Here are the density, heat capacity at 300 K, Young's modulus and linear thermal expansion coefficient at 300 K of 14 crystals that contain vanadium, as obtained from PET-OMAD-S calculations with UPET 0.3.1.

| crystal | structure | density (g/cm³) | isobaric heat capacity at 300 K (J/(K·mol of atoms)) | Young's modulus (GPa) | linear thermal expansion at 300 K (×10⁻⁶/K) |
|---|---|---|---|---|---|
| VW | CsCl type | 13.716 | 23.2 | 169.1 | 6.3 |
| V3W | Fm-3m | 10.265 | 23.4 | 87.7 | 7.7 |
| VRuN | P4/nmm | 9.002 | 20.3 | 390.5 | 8.3 |
| VMo | CsCl type | 8.714 | 23.1 | 141.6 | 6.8 |
| NbV | CsCl type | 7.817 | 24.1 | 40.4 | 9.6 |
| HfV2B6 | R-3m | 7.562 | 15.7 | 512.3 | 6.3 |
| VCr3 | Fm-3m | 7.489 | 22.4 | 194.1 | 8.1 |
| VCr | CsCl type | 7.192 | 22.8 | 103.9 | 8.9 |
| V3Si | Pm-3n | 6.000 | 22.4 | 224.1 | 8.5 |
| Ti2VCN2 | I4/mmm | 5.642 | 17.9 | 437.2 | 5.4 |
| ZrV2B6 | R-3m | 5.571 | 15.7 | 491.6 | 5.8 |
| VInO4 | Cmcm | 4.669 | 18.6 | 106.5 | 5.6 |
| TiVC2 | P-6m2 | 4.598 | 17.3 | 242.8 | 5.0 |
| ScVO4 | Cmcm | 3.422 | 18.5 | 117.4 | 6.0 |

- There is a tendency for the linear thermal expansion coefficient at 300 K to be larger where the heat capacity at 300 K is higher.
- Compare VW with VRuN: at 23.2 J/(K·mol of atoms) against 20.3 J/(K·mol of atoms), the heat capacity at 300 K of VW is higher, while its linear thermal expansion coefficient at 300 K of 6.3 ×10⁻⁶/K is smaller than the 8.3 ×10⁻⁶/K of VRuN.
- VMo and VCr have nearly the same heat capacity at 300 K (23.1 J/(K·mol of atoms) and 22.8 J/(K·mol of atoms)), but clearly different linear thermal expansion coefficients at 300 K: 6.8 ×10⁻⁶/K and 8.9 ×10⁻⁶/K.
- The linear thermal expansion coefficient at 300 K falls steadily down the group in VCr 8.9 ×10⁻⁶/K, VMo 6.8 ×10⁻⁶/K, VW 6.3 ×10⁻⁶/K.
- The linear thermal expansion coefficient at 300 K ranges from 5.0 ×10⁻⁶/K for TiVC2 up to 9.6 ×10⁻⁶/K for NbV.